**Table of band gap, electron affinity and ionisation energy for films that contain oxygen**

VASP 6.6.1 calculations at the MS2 level gave the band gap, electron affinity and ionisation energy of the 15 films that contain oxygen listed here. Structure relaxation was done separately, with PBEsol.

| crystal | crystal structure | film | band gap (eV) | electron affinity (eV) | ionisation energy (eV) |
|---|---|---|---|---|---|
| SiGeO4(010) | Cmmm | 15.3 Å | 2.58 | 5.3 | 7.889 |
| NaHO(010) | P2_1/m | 10.1 Å | 2.93 | 1.3 | 4.223 |
| Zr3S2O4(100) | – | 8 Å, S at the surface | 1.70 | 5.1 | 6.814 |
| K2HgO2(100) | I4/mmm | 7.8 Å | 1.58 | 1.3 | 2.864 |
| Li2MnO2F(010) | Cc | 8.7 Å | 0.38 | 3.6 | 3.974 |
| LaYO3(11-20) | P3m1 | 7.6 Å | 3.09 | 1.1 | 4.208 |
| MgZnO2(010) | – | 11 Å, Mg at the surface | 1.80 | 3.4 | 5.160 |
| TaNO(100) | C2/m | 18.6 Å | 2.33 | 4.6 | 6.928 |
| MgTa2O6(001) | P4_2/mnm | 18.4 Å | 2.87 | 4.8 | 7.618 |
| Zr3Se2O4(100) | – | 8 Å, Se at the surface | 2.12 | 4.6 | 6.678 |
| K4C4S3N4O(010) | – | 13 Å, O at the surface | 4.78 | 1.0 | 5.793 |
| ScInCu2O4(010) | C2/m | 8.1 Å | 0.76 | 3.5 | 4.213 |
| ZnO(001) | rock salt | 8.5 Å | 0.85 | 4.3 | 5.166 |
| WPbO4(001) | I4_1/a | 8.9 Å | 3.02 | 4.0 | 7.058 |
| HfO2(100) | P4_2/nmc | 7.1 Å | 4.03 | 1.9 | 5.976 |

The ionisation energy tends to be higher where the electron affinity is larger. Compare Li2MnO2F(010) and K4C4S3N4O(010): the electron affinity is 3.6 eV against 1.0 eV, the ionisation energy 3.974 eV against 5.793 eV, so Li2MnO2F(010) combines a larger electron affinity with an ionisation energy that is lower. The electron affinity is largest for SiGeO4(010) (5.3 eV) and smallest for K4C4S3N4O(010) (1.0 eV).